## Computed band gap and lattice parameter c for a set of crystals with the wurtzite structure

The table lists the band gap and lattice parameter c of 13 crystals with the wurtzite structure, calculated with WC in GPAW. The mean atomic mass is not a calculated result. It follows from the chemical formula.

\begin{tabular}{lrrr}
\hline
crystal & band gap (eV) & mean atomic mass (u) & c (Å) \\
\hline
GaSn & 0.000 & 94.2 & 7.865 \\
LiF & 7.384 & 13.0 & 4.844 \\
ZnTe & 1.274 & 96.5 & 7.032 \\
SiGe & 0.351 & 50.4 & 6.462 \\
SnC & 0.945 & 65.4 & 5.816 \\
BAs & 1.031 & 42.9 & 5.564 \\
AlSb & 0.984 & 74.4 & 7.140 \\
AgCl & 1.051 & 71.7 & 6.647 \\
InN & 0.000 & 64.4 & 5.712 \\
BN & 5.014 & 12.4 & 4.204 \\
GaN & 1.720 & 41.9 & 5.248 \\
CuI & 1.164 & 95.2 & 6.940 \\
SiC & 2.158 & 20.0 & 5.059 \\
\hline
\end{tabular}

Crystals with a higher mean atomic mass tend to have a larger lattice parameter c. The trend does not hold for ZnTe relative to GaSn: mean atomic mass 96.5 u against 94.2 u, lattice parameter c 7.032 Å against 7.865 Å. The crystal with the higher mean atomic mass thus has the smaller lattice parameter c.

The tendency also fails for CuI relative to AlSb. With a higher mean atomic mass (95.2 u against 74.4 u), CuI has a lattice parameter c of 6.940 Å, which is smaller than the 7.140 Å of AlSb. Within the table, the 3 crystals that contain nitrogen show a mean lattice parameter c of 5.055 Å, compared with 6.337 Å for those that do not.